A survey of band gaps in crystals of three elements

Here we compare 8 crystals of three elements in terms of their band gaps. The values were computed with HSE06, using PySCF. The crystal structures had been relaxed beforehand with r2SCAN. The mean atomic mass is included for reference. It comes from the formula, not from the calculations.

```
crystal,structure,band gap (eV),mean atomic mass (u)
La4AsN3,Pm-3m,0.155,84
CdGeAs2,I-42d,0.257,84
GaIn3N4,Pm,0.876,59
Pb2SeS,Pmm2,0.969,131
CdSnP2,I-42d,1.077,73
ScIn3N4,Pm,1.547,56
HfPN3,Amm2,1.835,50
SnSiO4,Cmmm,3.780,35
```

As a rule, crystals with a higher mean atomic mass tend to have a smaller band gap, though the tendency is not strict. A counterexample is provided by Pb2SeS and La4AsN3. With a mean atomic mass of 131 u, Pb2SeS lies above La4AsN3 at 84 u, but its band gap, at 0.969 eV, is larger than the 0.155 eV found for La4AsN3.